# Computed defect formation energy, outward shift of the neighbours and maximum shift of a host atom for tin vacancies

For 11 tin vacancies, the defect formation energy, outward shift of the neighbours and maximum shift of a host atom were calculated with SevenNet-l3i5 using SevenNet, and the results are collected below.

| crystal | crystal structure | defect | defect formation energy (eV) | mean outward shift of neighbours (Å) | max. shift of a host atom (Å) |
|---|---|---|---|---|---|
| TaSnS2 | P6_3/mmc | Sn vacancy, cell of 31 atoms | 0.364 | -0.046 | 0.05 |
| BaSnO3 | cubic perovskite | Sn vacancy, cell of 39 atoms | 9.405 | 0.086 | 0.13 |
| GeSnO4 | Cmmm | Sn vacancy, cell of 23 atoms | 10.475 | 0.052 | 0.15 |
| Cu6GeSn | Pmm2 | Sn vacancy, cell of 31 atoms | 1.419 | -0.106 | 0.16 |
| SiGeSn2O8 | Cmmm | Sn vacancy, cell of 23 atoms | 9.568 | 0.052 | 0.17 |
| Mg2SnS3 | Immm | Sn vacancy, cell of 29 atoms | -0.116 | 0.032 | 0.27 |
| AgSnSe2 | R-3m | Sn vacancy, cell of 27 atoms | 0.804 | 0.294 | 0.32 |
| SnO | – | Sn vacancy, sheet, cell of 35 atoms | -1.093 | 0.318 | 0.33 |
| ZnCdSn2O6 | R3 | Sn vacancy (site 2 of 2), cell of 39 atoms | 9.247 | 0.299 | 0.46 |
| GeSn | Pmma | Sn vacancy, cell of 31 atoms | 1.055 | -0.511 | 0.55 |
| Cu2AuSn | Amm2 | Sn vacancy (site 2 of 2), cell of 31 atoms | 0.339 | -0.280 | 1.74 |

Knowing the maximum shift of a host atom of a crystal here says little about its outward shift of the neighbours. The mean outward shift of the neighbours is 0.161 Å among the 5 crystals that contain oxygen and -0.103 Å among the rest.

The defects are neutral, and their energies refer to atoms exchanged with the pure elements.